## Overview of lattice parameter a and formation energy for crystals with the spinel structure

For 10 crystals with the spinel structure we calculated the lattice parameter a and formation energy with SevenNet-0 in SevenNet, and the results are in the table below. Keep in mind that the mean atomic mass is worked out from the formula alone.

| crystal | a (Å) | mean atomic mass (u) | formation energy (eV/atom) |
|---|---|---|---|
| In2CdO4 | 9.329 | 58 | −1.49 |
| Cr2CuS4 | 9.853 | 42 | −0.67 |
| ZnCr2S4 | 10.039 | 43 | −0.78 |
| ZnAl2O4 | 8.178 | 26 | −2.66 |
| ZnIn2O4 | 9.054 | 51 | −1.55 |
| ZnGa2O4 | 8.459 | 38 | −1.81 |
| Cr2CdS4 | 10.330 | 49 | −0.73 |
| MgRh2O4 | 8.662 | 42 | −1.29 |
| CuIr2S4 | 9.940 | 82 | −0.36 |
| Sc2ZnO4 | 8.826 | 31 | −2.94 |

There is a rough trend that the formation energy is higher where the lattice parameter a is larger. ZnCr2S4 and Cr2CuS4 go the other way. Although the lattice parameter a of ZnCr2S4 (10.039 Å) is larger than that of Cr2CuS4 (9.853 Å), the formation energy of ZnCr2S4 (−0.78 eV/atom) is lower than that of Cr2CuS4 (−0.67 eV/atom). ZnIn2O4 and MgRh2O4 are a further case. With a lattice parameter a of 9.054 Å against 8.662 Å, ZnIn2O4 has the larger lattice parameter a, and still its formation energy is lower: −1.55 eV/atom for ZnIn2O4, −1.29 eV/atom for MgRh2O4. Averaged over the 4 crystals that contain sulfur, the formation energy is −0.64 eV/atom. For the rest it is −1.96 eV/atom. Of all crystals in the table, CuIr2S4 has the highest formation energy (−0.36 eV/atom) and Sc2ZnO4 the lowest formation energy (−2.94 eV/atom).